Calculated band gaps of crystals of three elements

This table brings together the band gaps of 9 crystals of three elements. The numbers come from calculations with G0W0@PBE in VASP 6.6.1. We took structures that had already been relaxed with PBEsol. Unlike the other columns, the mean atomic mass is taken straight from the formula.

| crystal | mean atomic mass (u) | band gap (eV) |
|---|---|---|
| MgCN2 (R-3m) | 16 | 6.2 |
| ZnSiO3 (Cm) | 28 | 3.1 |
| ZnGeO3 (R3c) | 37 | 3.5 |
| HfTi3O8 (P-42m) | 38 | 4.0 |
| GeSnO4 (C2) | 43 | 4.5 |
| LaScO3 (P3m1) | 46 | 5.4 |
| CsBrO3 (R3m) | 52 | 6.4 |
| HfGeO4 (I-4m2) | 53 | 5.0 |
| In2BP3 (I-4m2) | 56 | 0.9 |

Across this set, knowing the mean atomic mass of a crystal says little about its band gap. The largest band gap belongs to CsBrO3 and the smallest band gap to In2BP3, with 6.4 eV and 0.9 eV respectively.